Below are longitudinal speed of sound, estimated Vickers hardness and density of 7 crystals that contain indium. All values were calculated with PET-OMat-S using UPET.

| crystal | longitudinal speed of sound (km/s) | estimated Vickers hardness (GPa) | density (g/cm³) |
|---|---|---|---|
| AlGa2In3N6 (Cm) | 6.4 | 11.64 | 6.069 |
| GaIn2N3 (Cm) | 5.8 | 10.17 | 6.494 |
| In4SbP2N (Pmm2) | 4.2 | 4.14 | 5.382 |
| InAs (zinc blende) | 4.0 | 3.95 | 5.307 |
| Al3In2Sb3As2 (Cm) | 4.2 | 3.92 | 4.643 |
| In3SbP2 (P3m1) | 4.0 | 3.63 | 4.938 |
| In2SbAs (Pmn2_1) | 3.7 | 3.33 | 5.372 |

Of all entries, GaIn2N3 reaches the highest density (6.494 g/cm³), while Al3In2Sb3As2 has the lowest (4.643 g/cm³). The estimated Vickers hardness and the density tend to increase together across the table. Al3In2Sb3As2 and In2SbAs go against this: Al3In2Sb3As2 has the higher estimated Vickers hardness (3.92 GPa against 3.33 GPa), yet its density is lower, 4.643 g/cm³ against 5.372 g/cm³. Mean density: 5.982 g/cm³ for the 3 entries that contain nitrogen, 5.065 g/cm³ for the rest.